Calculated effective electron mass and transverse speed of sound for a set of crystals that contain iron

Tabulated are calculated effective electron mass and transverse speed of sound (PBEsol, VASP 6.6.1) for 7 crystals that contain iron.

```
crystal	electron mass (mₑ)	transverse speed of sound (km/s)
NbFeP (half-Heusler)	0.27	3.977
Nb4Fe4SbAs3 (P-43m)	0.29	3.411
NbFeAs (half-Heusler)	0.29	3.527
NbFeSb (half-Heusler)	0.30	3.148
NbFeBi (half-Heusler)	0.33	2.380
VFeBi (half-Heusler)	0.57	1.684
SrMgFeH6 (F-43m)	0.87	2.536
```

Where the effective electron mass is larger, the transverse speed of sound is usually lower. Counter to this, the transverse speed of sound of SrMgFeH6 (2.536 km/s) is higher than that of NbFeBi (2.380 km/s), although SrMgFeH6 has the larger effective electron mass (0.87 mₑ against 0.33 mₑ). Extremes of effective electron mass: SrMgFeH6 at 0.87 mₑ and NbFeP at 0.27 mₑ. With only one element changing down its group, the effective electron mass climbs throughout: NbFeP 0.27 mₑ, NbFeAs 0.29 mₑ, NbFeSb 0.30 mₑ, NbFeBi 0.33 mₑ.